### Crystals that contain indium and their density and mean nearest-neighbour distance

Below are density and mean nearest-neighbour distance of 10 crystals that contain indium, calculated with TM using VASP 6.6.1. Mean atomic masses come straight from the formulas, not from the calculations.

```
crystal          density (g/cm³)  mean nearest-neighbour distance (Å)  mean atomic mass (u)
HfInN2 (P4/mmm)            10.84                               2.2954                  80.3
In3NiAg (P3m1)              8.78                               2.6859                 102.2
InN (rock salt)             8.46                               2.3293                  64.4
TiIn (Pmma)                 7.19                               2.8956                  81.3
NbInO4 (P2/c)               6.18                               1.9563                  45.3
InSb (wurtzite)             5.71                               2.8141                 118.3
In2Ge2O7 (C2/m)             5.62                               1.8257                  44.3
InAs (wurtzite)             5.61                               2.6308                  94.9
In2Se2S (Cm)                5.05                               2.5354                  83.9
InAgS2 (I-42d)              4.91                               2.4919                  71.7
```

- TiIn and In2Ge2O7 mark the two ends of the range in mean nearest-neighbour distance, with 2.8956 Å and 1.8257 Å.
- On the whole, mean nearest-neighbour distance follows mean atomic mass: where the mean atomic mass is higher, the mean nearest-neighbour distance tends to be larger.
- The trend does not hold for In3NiAg and TiIn. Although the mean atomic mass of In3NiAg is higher (102.2 u versus 81.3 u), its mean nearest-neighbour distance is smaller (2.6859 Å versus 2.8956 Å).
- The mean atomic mass barely separates HfInN2 (80.3 u) from TiIn (81.3 u), whereas the mean nearest-neighbour distance does: 2.2954 Å against 2.8956 Å.